# Films that contain oxygen: calculated band gap and surface energy

The values in the table were obtained from r2SCAN calculations in the unnamed code and cover the band gap and surface energy of 8 films that contain oxygen.

| crystal | crystal structure | film | band gap (eV) | surface energy (J/m²) |
|---|---|---|---|---|
| SrSO3(010) | P2_1/m | 13.1 Å | 4.5 | 0.7 |
| TiNbO4(010) | Cmmm | 10.2 Å | 0.0 | 0.7 |
| RuO3(11-20) | P6_322 | 7.1 Å | 0.0 | 0.7 |
| TiZnO3(0001) | R-3 | 18.4 Å | 3.5 | 0.7 |
| Y2BiO2(100) | I4/mmm | 3.9 Å | 0.0 | 0.9 |
| Ba2LuCu3O6(101) | P4/mmm | 3.6 Å | 0.0 | 1.0 |
| MgO(11-20) | wurtzite | 9.9 Å | 3.8 | 1.6 |
| Al2O3(11-20) | R-3 | 7.2 Å | 4.3 | 2.0 |

Within this set, knowing the band gap of a crystal said little about its surface energy.